**Elastic constant C11, volume per atom and bulk modulus for a set of crystals of space group P4/mmm that contain platinum**

For 8 crystals of space group P4/mmm that contain platinum, the table gives the elastic constant C11, volume per atom and bulk modulus. The calculations used PET-OMat-S as implemented in UPET.

```
crystal   C11 (GPa)  volume per atom (Å³)  bulk modulus (GPa)
CoNi9Pt2        280                11.680               203.5
MnFe2Pt3        308                14.290               187.5
Al5Co4Pt        295                12.228               177.2
MnCoNiPt        250                12.552               165.7
Ga5PtW2         205                15.756               148.9
InPt5Pb         191                18.613               148.8
GaFe6Pt         167                12.545               135.8
Fe6Ni5Pt        256                11.730                99.2
```

The bulk modulus tends to be higher in crystals whose elastic constant C11 is higher. For Fe6Ni5Pt and Ga5PtW2 the order is not as expected. Fe6Ni5Pt has a higher elastic constant C11 (256 GPa against 205 GPa) and a lower bulk modulus (99.2 GPa against 148.9 GPa).